**Crystals that contain titanium: densities of states near the Fermi level**

In this section we compare 14 crystals that contain titanium. With WC in FLEUR MaX-R8.1, we calculate their densities of states near the Fermi level, which the table lists. We first relax all structures with PBEsol and then carry out the calculations on them. The column for mean atomic mass needs no calculation, since the formula alone determines it.

```
crystal	DOS within 0.2 eV of the Fermi level (states/eV per atom)	mean atomic mass (u)
TiSi (Cmmm)	0.536	38.0
Ti2InC (P6_3/mmc)	0.305	55.6
Ti2VSi (P4/mmm)	1.043	43.7
TiCo2 (cubic Laves)	1.352	55.2
Hf2TiNbSi4 (Pmmm)	0.519	76.3
TiNbMo2 (Imm2)	0.841	83.2
Ti3NbSi4 (Pmmm)	0.580	43.6
TiTaAl2 (Pmmm)	0.649	70.7
Ti3Au (Pm-3n)	0.954	85.1
Ti2Mo2CN3 (Imm2)	0.358	42.7
ZrTi2NbSi4 (Pmm2)	0.553	49.0
HfTiWN3 (Imm2)	0.385	75.4
Ti3WSi2Ge2 (Pm)	0.524	66.1
TiAl2 (I4/mmm)	0.510	33.9
```

The density of states near the Fermi level ranges from 0.305 states/eV per atom for Ti2InC up to 1.352 states/eV per atom for TiCo2. We find no clear connection between the density of states near the Fermi level and the mean atomic mass of these crystals. Hf2TiNbSi4 and TiAl2 have nearly the same density of states near the Fermi level (0.519 states/eV per atom and 0.510 states/eV per atom), but their mean atomic masses differ clearly (76.3 u and 33.9 u).